Using SIESTA and PBEsol+U, the volume per atom and density were calculated for 6 crystals of space group I-4m2, as listed in the table below. Unlike the other columns, the mean atomic mass is not computed but simply read off from the formula.

| crystal | volume per atom (Å³) | density (g/cm³) | mean atomic mass (u) |
|---|---|---|---|
| LiLaV2O7 | 11.72 | 4.633 | 33 |
| ZrTiO4 | 12.95 | 4.342 | 34 |
| ZrGeO4 | 12.70 | 4.964 | 38 |
| HfTiO4 | 12.74 | 6.305 | 48 |
| BaSrCu4O4 | 15.36 | 5.873 | 54 |
| ZrHfO4 | 14.07 | 6.564 | 56 |

- The largest volume per atom belongs to BaSrCu4O4, and the smallest to LiLaV2O7.
- The volume per atom mostly rises along with the mean atomic mass.
- ZrGeO4 does not fit this tendency. Its mean atomic mass is higher than that of ZrTiO4 (38 u against 34 u), yet its volume per atom is smaller (12.70 Å³ against 12.95 Å³).